# Table of mean nearest-neighbour distance, ionisation energy, electron affinity and minimum direct gap for films that contain cadmium

Below are 9 films that contain cadmium with their mean nearest-neighbour distance, ionisation energy, electron affinity and minimum direct gap. The values come from PBE+D3 calculations run in SIESTA 5.4.2.

```
crystal,crystal structure,film,mean nearest-neighbour distance (Å),ionisation energy (eV),electron affinity (eV),minimum direct gap (eV)
CdO(110),zinc blende,10.9 Å,2.180,5.6,5.02,0.56
CdSO4(100),Pmn2_1,6.6 Å,1.635,7.4,4.80,3.07
CdHgSeS(11-20),R3m,8.5 Å,2.552,5.8,4.54,1.22
CdHgTeS(11-20),R3m,6.6 Å,2.612,5.4,4.14,1.22
Cd4SeS3(010),Cm,10.6 Å,2.534,5.9,4.08,1.81
CdS(110),zinc blende,8.2 Å,2.507,5.9,4.06,1.86
Cd2PI(11-20),R3m,8.7 Å,2.599,5.2,3.69,1.47
ZnCdTeSe(11-20),R3m,4.3 Å,2.546,5.6,3.35,2.24
MgZn3CdSe5(11-20),R3m,4.1 Å,2.461,5.9,3.24,2.70
```

The mean nearest-neighbour distance is largest for CdHgTeS(11-20), at 2.612 Å, and smallest for CdSO4(100), at 1.635 Å. The mean nearest-neighbour distance mostly runs against the ionisation energy. A higher ionisation energy usually comes with a smaller mean nearest-neighbour distance. Compare Cd4SeS3(010) with CdO(110). With 5.9 eV against 5.6 eV, Cd4SeS3(010) has the higher ionisation energy. Its mean nearest-neighbour distance, however, is larger, at 2.534 Å against 2.180 Å.